**Computed maximum gap near the Fermi level, change in volume per atom and maximum atomic spin moment of point defects in crystals that contain gold**

For 7 point defects in crystals that contain gold, PBE calculations in VASP yield the maximum gap near the Fermi level, change in volume per atom and maximum atomic spin moment shown in the table.

```
crystal	crystal structure	defect	max. gap near the Fermi level (eV)	change in volume (%)	max. spin moment of an atom (μB)
Au2O3	Fdd2	8.33% N	0.87	0.744	0.58
KAuF4	I4/mcm	O-doped, cell of 24 atoms	0.94	0.377	0.64
Cs2Au2Br3Cl3	Fmm2	Te-doped, cell of 30 atoms	1.03	1.351	0.31
YAuO2	P6_3/mmc	F-doped, −1.5% biaxial strain in the (0001) plane, cell of 32 atoms	1.33	1.052	0.32
CsAuCl3	I4/mmm	Zn-doped, cell of 30 atoms	1.41	-0.388	0.39
NaAuF4	I4/mcm	Zn-doped, cell of 24 atoms	2.13	-2.897	0.20
KAuCl4	P2_1/c	Zn-doped, cell of 24 atoms	2.44	-1.911	0.16
```

Crystals with a larger change in volume per atom mostly have a smaller maximum gap near the Fermi level. Te-doped Cs2Au2Br3Cl3 and Au2O3 with 8.33% N go the other way. Te-doped Cs2Au2Br3Cl3 has the larger change in volume per atom, 1.351 % against 0.744 %, and still its maximum gap near the Fermi level is larger, 1.03 eV against 0.87 eV.